## Computed refractive index, Poisson's ratio and static permittivity for crystals that contain zirconium

Here are the calculated refractive index, Poisson's ratio and static permittivity of 7 crystals that contain zirconium. Method: PBEsol, run in the unnamed plane-wave code.

```
crystal,long-wavelength refractive index,Poisson's ratio,static relative permittivity
ZrHfGe2O8 (Cm),2.0,0.3540,12.7
ZrO2 (I4_1/amd),2.1,0.4036,15.8
ZrTiAl4O10 (Amm2),2.0,0.2912,18.5
ZrIn2F6 (C2/m),1.8,0.2835,24.0
ZrO2 (Pnma),2.5,0.4050,27.2
ZrTiZn2O6 (R3),2.4,0.3330,37.9
ZrTi2Zn3N6 (P31m),3.3,0.3615,100.8
```

Where the refractive index is higher, the Poisson's ratio is usually higher too. ZrTiZn2O6 and ZrHfGe2O8 break the trend. With 2.4, the refractive index of ZrTiZn2O6 is higher than the 2.0 of ZrHfGe2O8. The Poisson's ratio of ZrTiZn2O6 is lower, though: 0.3330 against 0.3540.

Not all of these crystals may be possible to make. Some are known only from calculations.